Below are calculated values for 14 crystals that contain hydrogen. The table gives the mean nearest-neighbour distance, density and minimum direct gap, computed with r2SCAN+D3(BJ)-ATM in the unnamed plane-wave code. The mean atomic mass is not a result of the calculations. It follows from the formula.

| crystal | mean nearest-neighbour distance (Å) | density (g/cm³) | minimum direct gap (eV) | mean atomic mass (u) |
|---|---|---|---|---|
| H3CF (P2_1/c) | 1.151 | 1.264 | 7.794 | 6.8 |
| HC2N3 (Cmc2_1) | 1.308 | 3.238 | 5.339 | 11.2 |
| SnH20Se2C8Cl4 (P2_1/c) | 1.333 | 2.152 | 3.076 | 15.3 |
| H3C4O (P2_1/c) | 1.149 | 1.390 | 2.947 | 8.4 |
| ZnH10C10Br4N2 (P2_1/c) | 1.337 | 2.450 | 2.004 | 20.1 |
| Li4AsH (I4_1/a) | 1.971 | 1.951 | 1.759 | 17.3 |
| HC4NCl (P-1) | 1.318 | 1.843 | 1.740 | 14.1 |
| H16Se2C11 (P-1) | 1.188 | 1.854 | 1.716 | 10.6 |
| HC4BrN (P-1) | 1.342 | 2.485 | 1.660 | 20.4 |
| HC4IN (P-1) | 1.373 | 2.956 | 1.539 | 27.1 |
| CuHClF (R3m) | 1.544 | 2.923 | 1.466 | 29.8 |
| H2C3S2 (P2_1/c) | 1.307 | 1.766 | 1.432 | 14.6 |
| H2C7S6 (P-1) | 1.437 | 2.009 | 1.226 | 18.6 |
| H4C9SN2 (C2/m) | 1.244 | 1.677 | 0.849 | 10.8 |

The mean nearest-neighbour distance ranges from 1.149 Å for H3C4O to 1.971 Å for Li4AsH. Crystals with a higher mean atomic mass mostly have a larger mean nearest-neighbour distance as well. An exception to the trend: HC4BrN has a higher mean atomic mass than Li4AsH (20.4 u against 17.3 u), but a smaller mean nearest-neighbour distance (1.342 Å against 1.971 Å).

These calculations do not show whether all of these crystals can be made. Some exist only on paper.